The table lists the bulk modulus, mean nearest-neighbour distance and Debye temperature of 10 crystals that contain lutetium, calculated with MACE-MPA-0+D3(BJ) in MACE 0.3.16. Values of the mean atomic mass were taken from the formula of each crystal rather than from the calculations.

| crystal | bulk modulus (GPa) | mean atomic mass (u) | mean nearest-neighbour distance (Å) | elastic Debye temperature (K) |
|---|---|---|---|---|
| LuNbSi2O8 (I-4m2) | 211 | 37.67 | 1.7208 | 608.2 |
| LuYAl2O6 (Imm2) | 188 | 41.38 | 1.9492 | 554.1 |
| LuSc2AlO6 (P-6m2) | 168 | 38.79 | 2.0080 | 515.5 |
| LuScO3 (R32) | 168 | 53.58 | 2.1184 | 485.4 |
| Lu2Si2O7 (P2_1/m) | 124 | 47.10 | 1.7211 | 476.3 |
| Sr2LuFeO6 (Fm-3m) | 128 | 50.20 | 2.1055 | 458.3 |
| Lu3NbO7 (Pnma) | 148 | 66.35 | 2.0755 | 418.4 |
| Lu2InSbO6 (R3) | 119 | 68.25 | 2.1717 | 289.9 |
| LaLuS3 (P2_1/m) | 55 | 82.01 | 2.7208 | 243.4 |
| LaLuSe3 (Pnma) | 61 | 110.16 | 2.7816 | 224.3 |

Across the table, the mean atomic mass mostly decreased where the Debye temperature increased. The tendency did not hold for LuYAl2O6 compared with LuSc2AlO6: with a higher Debye temperature (554.1 K against 515.5 K), LuYAl2O6 had a higher mean atomic mass, 41.38 u against 38.79 u. The Debye temperature ranged from 224.3 K for LaLuSe3 to 608.2 K for LuNbSi2O8.